## Table: density of states near the Fermi level and mean nearest-neighbour distance of films that contain platinum

Below are density of states near the Fermi level and mean nearest-neighbour distance of 9 films that contain platinum. All values come from PBE calculations run in VASP 6.6.1.

| crystal | crystal structure | film | DOS within 0.2 eV of the Fermi level (states/eV per atom) | mean nearest-neighbour distance (Å) |
|---|---|---|---|---|
| Pd3Pt5Rh2(101) | – | 11 Å, Rh at the surface | 1.929 | 2.750 |
| PtRh(111) | – | 9 Å, Pt at the surface | 1.629 | 2.673 |
| AgPt(11-20) | WC type | 4.2 Å | 1.065 | 2.704 |
| NiPtTe2(10-10) | P-3m1 | 10.8 Å | 0.625 | 2.680 |
| CoPtSi2(001) | P2_1 | 4.8 Å | 0.587 | 2.348 |
| Al3CoNiPt(110) | P4mm | 8.1 Å | 0.518 | 2.480 |
| PtSb2(10-10) | P-3m1 | 13.8 Å | 0.489 | 2.667 |
| PtIrSi2(010) | Pmc2_1 | 6.1 Å | 0.436 | 2.336 |
| Ni2PtSi6(11-20) | P-3m1 | 3.9 Å | 0.387 | 2.347 |

Pd3Pt5Rh2(101) has the highest density of states near the Fermi level (1.929 states/eV per atom), Ni2PtSi6(11-20) the lowest (0.387 states/eV per atom). In most cases a larger mean nearest-neighbour distance comes with a higher density of states near the Fermi level. PtSb2(10-10) and CoPtSi2(001) run against this: PtSb2(10-10) has the larger mean nearest-neighbour distance (2.667 Å against 2.348 Å), yet its density of states near the Fermi level is lower, 0.489 states/eV per atom against 0.587 states/eV per atom.